**Mean nearest-neighbour distance and density in crystals of the Cu3Au type**

This table covers 16 crystals of the Cu3Au type. Its columns hold the mean nearest-neighbour distance and density, which we obtain from MACE-MPA-0 calculations in MACE. The formula gives the mean atomic mass directly, independent of the calculations.

<table>
<tr><th>crystal</th><th>mean nearest-neighbour distance (Å)</th><th>mean atomic mass (u)</th><th>density (g/cm³)</th></tr>
<tr><td>CaPb3</td><td>3.50</td><td>165.4</td><td>9.05</td></tr>
<tr><td>Ag3Sn</td><td>3.03</td><td>110.6</td><td>9.38</td></tr>
<tr><td>TaMo3</td><td>2.89</td><td>117.2</td><td>11.42</td></tr>
<tr><td>Ir3Pb</td><td>2.86</td><td>196.0</td><td>19.64</td></tr>
<tr><td>CoAg3</td><td>2.86</td><td>95.6</td><td>9.63</td></tr>
<tr><td>Al3Au</td><td>2.84</td><td>69.5</td><td>7.10</td></tr>
<tr><td>NbAl3</td><td>2.82</td><td>43.5</td><td>4.54</td></tr>
<tr><td>MnPd3</td><td>2.79</td><td>93.5</td><td>10.09</td></tr>
<tr><td>GaPd3</td><td>2.79</td><td>97.2</td><td>10.53</td></tr>
<tr><td>TiPt3</td><td>2.79</td><td>158.3</td><td>17.15</td></tr>
<tr><td>CoW3</td><td>2.75</td><td>152.6</td><td>17.30</td></tr>
<tr><td>NiMo3</td><td>2.73</td><td>86.6</td><td>9.96</td></tr>
<tr><td>CrIr3</td><td>2.71</td><td>157.2</td><td>18.63</td></tr>
<tr><td>Cu3As</td><td>2.66</td><td>66.4</td><td>8.30</td></tr>
<tr><td>Mn3Ge</td><td>2.59</td><td>59.4</td><td>8.03</td></tr>
<tr><td>Co3Tc</td><td>2.54</td><td>68.4</td><td>9.87</td></tr>
</table>

- The density is highest for Ir3Pb and lowest for NbAl3: 19.64 g/cm³ against 4.54 g/cm³.
- On the whole, the crystals with the higher density also have the higher mean atomic mass.
- Compare GaPd3 and CaPb3. The density of GaPd3 is higher, 10.53 g/cm³ against 9.05 g/cm³, but its mean atomic mass is lower: 97.2 u against 165.4 u.
- Why is CaPb3 less dense than GaPd3 although its atoms are heavier? Density equals mean atomic mass over volume per atom, and the volume per atom of CaPb3 is 30.3 Å³, against 15.3 Å³ for GaPd3. That larger volume more than makes up for the heavier atoms.
- Likewise, MnPd3 has a higher density than Ag3Sn (10.09 g/cm³ against 9.38 g/cm³), and still its mean atomic mass of 93.5 u is lower than the 110.6 u we compute for Ag3Sn.
- Although the atoms of Ag3Sn are heavier than those of MnPd3, they occupy more space: 19.6 Å³ per atom compared with 15.4 Å³. Density is mean atomic mass over volume per atom, so this difference in volume makes Ag3Sn the less dense crystal.